In this example we look at 12 films with (0001) faces. For each of them the table gives the mean nearest-neighbour distance and surface energy, all calculated with PBEsol using CP2K.

| crystal | crystal structure | film | mean nearest-neighbour distance (Å) | surface energy (J/m²) |
|---|---|---|---|---|
| In3Cd(0001) | P6_3/mmc | 13.5 Å | 3.2530 | 0.44 |
| GeO2(0001) | P3_221 | 11.4 Å | 1.7568 | 0.63 |
| Te(0001) | P3_121 | 8.0 Å | 2.8436 | 0.77 |
| AlN(0001) | P6_3/mmc | 6.3 Å | 1.9159 | 1.02 |
| Ga2O3(0001) | R-3c | 4.5 Å | 1.8399 | 1.21 |
| Rh2S3(0001) | R-3c | 7.9 Å | 2.2675 | 1.27 |
| LuAl3(0001) | P6_3/mmc | 6.9 Å | 2.8003 | 1.34 |
| Al2O3(0001) | R-3c | 10.8 Å | 1.8164 | 1.84 |
| TaGe2(0001) | P6_222 | 6.7 Å | 2.6609 | 1.98 |
| Hf(0001) | hcp | 7.5 Å | 3.0226 | 2.01 |
| Ti(0001) | P6/mmm | 10.4 Å | 2.6815 | 2.69 |
| Ru(0001) | hcp | 12.9 Å | 2.5983 | 3.02 |

Reading down the column, we find that the surface energy is highest for Ru(0001), at 3.02 J/m², and lowest for In3Cd(0001), at 0.44 J/m². Sorting the table by mean nearest-neighbour distance leaves the values of surface energy in no recognisable order, so the two appear unrelated in this set.